This table contains calculated values of the distance to the site's neighbours and substitution energy for 18 point defects in crystals that contain sulfur. The calculations were made with PET-OMat-S in UPET.

| crystal | crystal structure | defect | mean distance to neighbours (Å) | substitution energy (eV) |
|---|---|---|---|---|
| MoS2 | – | Sb-doped, sheet, cell of 36 atoms | 2.61 | 5.099 |
| MgCdS2 | R3m | As-doped, cell of 28 atoms | 2.58 | 2.816 |
| MgCdSeS | Pmm2 | As-doped, cell of 32 atoms | 2.57 | 2.327 |
| Pb4Se3S | R-3m | Bi-doped, cell of 32 atoms | 3.16 | 2.051 |
| SnPbSeS | Pmm2 | Bi-doped, cell of 32 atoms | 3.14 | 1.836 |
| Zn5SeS4 | I-4 | Hg-doped, cell of 30 atoms | 2.56 | 1.471 |
| Hf3As2S3 | P-62m | Si-doped, cell of 24 atoms | 2.86 | 1.375 |
| ScAl2InS6 | R3 | Ga-doped, cell of 40 atoms | 2.51 | 1.357 |
| Zn3SeS2 | P3m1 | I-doped, cell of 48 atoms | 2.78 | 1.115 |
| SiS2 | – | Ga-doped, sheet, cell of 24 atoms | 2.30 | 0.869 |
| Ti3SnS8 | – | Nb-doped, sheet, cell of 36 atoms | 2.48 | 0.816 |
| InS | – | I-doped, sheet, cell of 36 atoms | 3.00 | 0.576 |
| Sn3Pb3Se5S | P3m1 | Bi-doped, cell of 48 atoms | 2.96 | 0.388 |
| PdS | P4_2/m | Se-doped, cell of 32 atoms | 2.45 | 0.182 |
| KY2CuS4 | Cmcm | Cl-doped, cell of 32 atoms | 2.94 | 0.094 |
| ScS | rock salt | Y-doped, cell of 54 atoms | 2.70 | −0.138 |
| RbLiS | P4/nmm | Cl-doped, cell of 24 atoms | 2.75 | −0.507 |
| SnSO | P2_13 | Sc-doped, cell of 24 atoms | 2.11 | −3.979 |

The highest substitution energy in the table is found for Sb-doped MoS2 (5.099 eV), the lowest for Sc-doped SnSO (−3.979 eV). Sorting by the distance to the site's neighbours does not bring the substitution energy into any recognisable order. The mean substitution energy is −0.235 eV for the 4 crystals that contain tin and 1.335 eV for all others in the table. All defects are taken as neutral. Their energies are given for atoms exchanged with the pure elements.